### Calculated gap between filled and empty levels and maximum atomic spin moment for point defects in crystals that contain nitrogen

Using GPAW and PBE, I worked out the gap between filled and empty levels and maximum atomic spin moment of 21 point defects in crystals that contain nitrogen. The results are gathered in the table. All structures were first relaxed with PBEsol, and the calculations start from those.

\begin{tabular}{lrrrr}
\hline
crystal & crystal structure & defect & gap between filled and empty levels (eV) & max. spin moment of an atom (μB) \\
\hline
Si2CN4 & Aea2 & N-on-C antisite, cell of 28 atoms & 0.827 & 0.15 \\
AlBN2 & P3m1 & Fe-doped, −1.6\% biaxial strain in the (0001) plane, cell of 36 atoms & 0.651 & 3.35 \\
Si3N4 & P31c & N interstitial, cell of 29 atoms & 0.626 & 0.19 \\
BaSi6N8 & Imm2 & 12.5\% C & 0.351 & 0.21 \\
Al2GaInN4 & Pm & In vacancy, cell of 31 atoms & 0.175 & 0.23 \\
GaInN2 & P-4m2 & In vacancy, −0.5\% biaxial strain in the (001) plane, cell of 31 atoms & 0.056 & 0.23 \\
NaNO3 & R-3c & Ge-doped, cell of 30 atoms & 0.047 & 0.13 \\
Si3Ge3N8 & P-6 & Ge vacancy, cell of 27 atoms & 0.000 & 0.32 \\
Ga2InN3 & P6\_3mc & In vacancy, cell of 35 atoms & 0.000 & 0.26 \\
AlIn2N3 & P3m1 & Hg-doped, cell of 24 atoms & 0.000 & 0.08 \\
SiGeSnN4 & Cc & In-doped, cell of 28 atoms & 0.000 & 0.07 \\
ScAl2GaN4 & P3m1 & Zn-doped, cell of 32 atoms & 0.000 & 0.13 \\
AlN & wurtzite & Sn-doped, cell of 36 atoms & 0.000 & 0.14 \\
GaAl3N4 & Pm-3m & N interstitial, cell of 33 atoms & 0.000 & 0.12 \\
Ge3N4 & P31c & Ge vacancy (site 1 of 2), cell of 27 atoms & 0.000 & 0.32 \\
Li3N & P6/mmm & Pt-doped, +1\% biaxial strain in the (0001) plane, cell of 32 atoms & 0.000 & 0.40 \\
YAl2N3 & Cmc2\_1 & 25\% Zn & 0.000 & 0.09 \\
BN & – & O-doped, sheet, cell of 32 atoms & 0.000 & 0.04 \\
YGa3N4 & P3m1 & 6.25\% Ge & 0.000 & 0.16 \\
YAl3N4 & Cm & 12.5\% C & 0.000 & 0.22 \\
SiGe4SnN8 & R3m & Ge vacancy (4-fold site), cell of 27 atoms & 0.000 & 0.30 \\
\hline
\end{tabular}

There is no obvious pattern connecting the gap between filled and empty levels with the maximum atomic spin moment in this set. The maximum atomic spin moments range from 0.04 μB for O-doped BN up to 3.35 μB for Fe-doped AlBN2.